Comparing formation energy, bulk modulus and shear modulus across crystals of three elements

To get a feel for how such data can be read, we start from a table of 8 crystals of three elements. Their formation energy, bulk modulus and shear modulus were calculated with PET-OMat-S in UPET 0.3.1.

```
crystal   structure  formation energy (eV/atom)  bulk modulus (GPa)  shear modulus (GPa)
Ta2VC3         Immm                      -0.555              295.07                174.7
Fe2NiPt2       I4mm                      -0.081              192.24                 45.0
YSc2N3         Pmmm                      -1.847              175.21                134.1
Fe2CoNi        Imm2                       0.041              146.27                 43.2
Al2InNi        P2/m                       0.003               86.55                 35.5
Co5CuTe8      F-43m                      -0.151               72.90                 28.9
Zn2HgSe3         P1                      -0.395               42.71                 19.6
Hg5Te2S3        R3m                      -0.104               40.03                 13.8
```

The bulk modulus and the shear modulus generally go up together here: where the bulk modulus is higher, the shear modulus is usually higher too. An exception can be found in Fe2NiPt2 and YSc2N3. With 192.24 GPa, Fe2NiPt2 has a higher bulk modulus than YSc2N3 with 175.21 GPa, yet its shear modulus (45.0 GPa) is lower than the shear modulus of YSc2N3 (134.1 GPa). Of all the crystals listed, Ta2VC3 has the highest bulk modulus (295.07 GPa) and Hg5Te2S3 the lowest (40.03 GPa).